### Table of Grüneisen parameter, transverse speed of sound and heat capacity at 300 K for crystals that contain phosphorus

All 12 crystals that contain phosphorus in the table were calculated in VASP with PBEsol, and the Grüneisen parameter, transverse speed of sound and heat capacity at 300 K given are the resulting values.

| crystal | structure | Grüneisen parameter at 300 K | transverse speed of sound (km/s) | isobaric heat capacity at 300 K (J/(K·mol of atoms)) |
|---|---|---|---|---|
| K4ZnAsP | R3m | 1.19 | 1.9 | 25 |
| Rh2P | antifluorite | 2.02 | 3.2 | 23 |
| K4HgP2 | R-3m | 1.25 | 1.8 | 25 |
| K3Cu3P2 | R-3m | 1.48 | 2.0 | 24 |
| Al2GaP3 | I-4m2 | 0.53 | 4.0 | 21 |
| La4Sb3P | Pm-3m | 1.73 | 2.3 | 25 |
| Ga4PN3 | P-43m | 0.93 | 3.9 | 20 |
| In4SbAs2P | P-42m | 0.53 | 2.1 | 24 |
| CdSiAsP | I2_12_12_1 | 0.61 | 2.8 | 22 |
| InPS4 | I-4 | 0.62 | 2.0 | 22 |
| In2SbP | R3m | 0.66 | 2.1 | 24 |
| RuP2 | Pnnm | 1.23 | 4.8 | 21 |

In this set, K4HgP2 has the lowest transverse speed of sound, at 1.8 km/s, and RuP2 the highest transverse speed of sound, at 4.8 km/s. Crystals with a higher transverse speed of sound mostly show a lower heat capacity at 300 K, with some exceptions.

One exception is La4Sb3P against InPS4: La4Sb3P has the higher transverse speed of sound (2.3 km/s against 2.0 km/s), yet its heat capacity at 300 K is higher, at 25 J/(K·mol of atoms) compared with 22 J/(K·mol of atoms). Averaged over the 3 entries that contain potassium, the transverse speed of sound comes to 1.9 km/s, against 3.0 km/s for the remaining crystals.